# Comparison of minimum direct gap and ionisation energy across films with (0001) faces

Calculations with HSE06@PBE in GPAW gave the minimum direct gap and ionisation energy of the 15 films with (0001) faces shown below. The crystal structures were relaxed beforehand with r2SCAN.

\begin{tabular}{lrrrr}
\hline
crystal & crystal structure & film & minimum direct gap (eV) & ionisation energy (eV) \\
\hline
Si3As3N(0001) & P6\_3/m & 9.6 Å & 1.9 & 5.58 \\
BeF2(0001) & P3\_121 & 5.2 Å & 9.6 & 11.45 \\
SiSn(0001) & P-6m2 & 20.9 Å, H-capped & 0.7 & 4.55 \\
Si2Ge2H(0001) & – & 13 Å, H-capped, H at the surface & 1.4 & 4.65 \\
La2O3(0001) & P-3m1 & 6.0 Å & 5.5 & 6.68 \\
LaCl3(0001) & P6\_3/m & 8.7 Å & 6.6 & 8.07 \\
In2O3(0001) & R-3c & 4.8 Å & 2.6 & 6.66 \\
C(0001) & P6\_3/mmc & 10.4 Å, H-capped & 3.1 & 3.78 \\
Si2Ge2Cl(0001) & – & 13 Å, H-capped, Cl at the surface & 1.3 & 6.23 \\
SiGe(0001) & P-6m2 & 6.4 Å, H-capped & 1.9 & 4.89 \\
MgSiO3(0001) & R-3 & 4.6 Å & 4.8 & 5.74 \\
SiO2(0001) & P3\_221 & 5.5 Å & 5.6 & 9.62 \\
Ga2O3(0001) & R-3c & 6.7 Å & 4.8 & 8.20 \\
Na3Sb(0001) & P6\_3/mmc & 19.1 Å & 1.1 & 3.13 \\
LuOF(0001) & R-3m & 12.4 Å & 6.5 & 7.86 \\
\hline
\end{tabular}

Where the ionisation energy is higher, the minimum direct gap is mostly larger too. Compare Si2Ge2Cl(0001) and C(0001). The ionisation energy is higher for Si2Ge2Cl(0001) (6.23 eV) than for C(0001) (3.78 eV), while the minimum direct gap is smaller for Si2Ge2Cl(0001) (1.3 eV) than for C(0001) (3.1 eV). The 3 crystals that contain germanium have a mean minimum direct gap of 1.5 eV, against 4.4 eV for the others.